Tantalum-doped crystals that contain oxygen, with calculated maximum gap near the Fermi level and change in volume per atom

This page collects calculated values of maximum gap near the Fermi level and change in volume per atom for 6 tantalum-doped crystals that contain oxygen. All calculations were carried out in GPAW 26.7.0 with PBE.

```
crystal    crystal structure                      defect  max. gap near the Fermi level (eV)  change in volume (%)
TiSiO4                  Cmmm  Ta-doped, cell of 24 atoms                                1.20                 1.750
Ba2ZrHfO6             P4/mmm  Ta-doped, cell of 40 atoms                                3.15                −0.764
Zr2SiGeO8                I-4  Ta-doped, cell of 24 atoms                                3.20                −1.187
Hf2SiGeO8                I-4  Ta-doped, cell of 24 atoms                                3.49                −0.812
Zr3HfO8                 Pmm2  Ta-doped, cell of 24 atoms                                3.83                −0.307
HfO2                P4_2/nmc  Ta-doped, cell of 24 atoms                                3.83                −0.577
```

Among the crystals listed, Ta-doped TiSiO4 has the largest change in volume per atom, at 1.750 %, while Ta-doped Zr2SiGeO8 has the smallest, at −1.187 %. The change in volume per atom and the maximum gap near the Fermi level appear to be unrelated for the crystals considered here. Of the crystals in the table, 3 contain zirconium. Their mean change in volume per atom is −0.753 %, while that of the rest is 0.120 %.